What follows is a table of 11 crystals of space group Cm with their volume per atom and minimum direct gap. None of the values is measured. All were calculated at the r2SCAN+rVV10 level using the unnamed plane-wave code.

| crystal | volume per atom (Å³) | minimum direct gap (eV) |
|---|---|---|
| In6Se5S | 28.95 | 0.86 |
| Ga3Tl3TeSe5 | 28.55 | 0.51 |
| Sn4Se3S5 | 24.38 | 1.39 |
| Ge7SnSe8 | 24.19 | 1.01 |
| Hf4Se3S5 | 23.59 | 1.24 |
| La3YO6 | 15.53 | 4.32 |
| NaLi2Sc3N3Cl3 | 14.73 | 3.93 |
| Y2HfSiO7 | 14.36 | 5.24 |
| AgCNO | 13.67 | 2.57 |
| Sc2SiGeO7 | 11.88 | 5.22 |
| Al3B4N7 | 10.74 | 3.91 |

The volume per atom spans from 10.74 Å³ for Al3B4N7 up to 28.95 Å³ for In6Se5S. On the whole, crystals with a larger minimum direct gap have a smaller volume per atom, though there are exceptions. One exception is La3YO6 compared with AgCNO. Although the minimum direct gap of La3YO6 is larger, at 4.32 eV against 2.57 eV, its volume per atom of 15.53 Å³ is larger than the 13.67 Å³ of AgCNO. If we separate out the 5 crystals that contain selenium, their mean volume per atom is 25.93 Å³, against 13.48 Å³ for the rest.